### Work function, density of states near the Fermi level and surface energy across a set of films with (010) faces

None of the values in this table are measured. The work function, density of states near the Fermi level and surface energy of these 8 films with (010) faces come from PBE calculations carried out in VASP 6.6.1.

| crystal | crystal structure | film | work function (eV) | DOS within 0.2 eV of the Fermi level (states/eV per atom) | surface energy (J/m²) |
|---|---|---|---|---|---|
| Ta3CN2(010) | Amm2 | 9.2 Å | 4.5 | 0.5 | 3.05 |
| TiAl6W(010) | C2/m | 9.5 Å | 4.3 | 0.5 | 1.81 |
| VWSi2Ge2(010) | Cmmm | 4.0 Å | 4.5 | 1.2 | 1.69 |
| Ni2Ge(010) | Pnma | 5.8 Å | 4.7 | 0.7 | 1.52 |
| CoPdAs(010) | Pnma | 7.4 Å | 4.6 | 0.7 | 1.35 |
| ScTiN2(010) | Pmmn | 6.6 Å | 2.7 | 0.3 | 1.16 |
| Mg2PdPt(010) | C2/m | 6.0 Å | 3.8 | 0.4 | 1.04 |
| CaSb2(010) | P2_1/m | 10.7 Å | 4.0 | 0.6 | 0.55 |

The density of states near the Fermi level runs from 0.3 states/eV per atom for ScTiN2(010) up to 1.2 states/eV per atom for VWSi2Ge2(010). On the whole, density of states near the Fermi level and work function move in the same direction here. Crystals with a higher density of states near the Fermi level mostly show a larger work function. VWSi2Ge2(010) and Ni2Ge(010) run against this: VWSi2Ge2(010) has the higher density of states near the Fermi level (1.2 states/eV per atom against 0.7 states/eV per atom), yet its work function is smaller (4.5 eV against 4.7 eV).